### Table of effective hole mass, band gap and effective electron mass for crystals of space group Cm that contain selenium

For 7 crystals of space group Cm that contain selenium I calculated the effective hole mass, band gap and effective electron mass with r2SCAN, using VASP 6.6.1, and collected the results below.

```
crystal,hole mass (mₑ),band gap (eV),electron mass (mₑ)
NaLiY2Se4,0.47,1.79,0.47
Ge4Sn3Te6Se,0.29,0.45,0.23
Pb7Te3Se3S,0.17,0.80,0.20
Zn2CdTe2Se,0.24,1.23,0.11
Cd4Te3Se,0.24,0.92,0.09
Cd5Te3Se2,0.22,0.96,0.09
Cd3HgTe3Se,0.17,0.44,0.05
```

Effective electron mass and effective hole mass tend to move together here. The crystals with a larger effective electron mass mostly show a larger effective hole mass. Compare Pb7Te3Se3S and Cd4Te3Se: Pb7Te3Se3S has an effective electron mass of 0.20 mₑ and Cd4Te3Se one of 0.09 mₑ, so Pb7Te3Se3S has the larger effective electron mass. Its effective hole mass is smaller, though: 0.17 mₑ for Pb7Te3Se3S, 0.24 mₑ for Cd4Te3Se. Splitting the table: 4 crystals contain cadmium, and their mean effective electron mass is 0.08 mₑ, against 0.30 mₑ for the remaining ones. Of all the crystals here, Cd3HgTe3Se has the smallest effective electron mass, 0.05 mₑ, and NaLiY2Se4 the largest, 0.47 mₑ.